The table lists the gap between filled and empty levels and defect formation energy of 8 point defects in crystals that contain titanium, all calculated with PBEsol in SIESTA 5.4.2.

| crystal | crystal structure | defect | gap between filled and empty levels (eV) | defect formation energy (eV) |
|---|---|---|---|---|
| TiGeO4 | F-43m | Ti vacancy, cell of 23 atoms | 0.0 | 16.4 |
| TiO2 | P6_422 | O vacancy, cell of 26 atoms | 0.7 | 6.2 |
| Ti2FeCuO6 | R3 | Cu vacancy, cell of 39 atoms | 0.0 | 0.6 |
| La2Ti2SiO9 | C2/m | Ti vacancy (site 1 of 2), cell of 27 atoms | 0.0 | 15.2 |
| TiZnO3 | R-3 | Li interstitial, cell of 41 atoms | 0.0 | −0.3 |
| Ti2BrN2Cl | – | Br-on-Cl antisite, sheet, cell of 24 atoms | 0.5 | 0.3 |
| BaTi2PbO6 | P4mm | Ti vacancy, cell of 29 atoms | 0.5 | 13.6 |
| TiSiC2 | P6_3mc | Si-on-C antisite (next to 3 Si and 1 Ti), cell of 32 atoms | 0.3 | 2.0 |

The highest defect formation energy belongs to the Ti vacancy in TiGeO4 (16.4 eV) and the lowest to the Li interstitial in TiZnO3 (−0.3 eV). In this table, the defect formation energy and the gap between filled and empty levels show no clear relation to each other.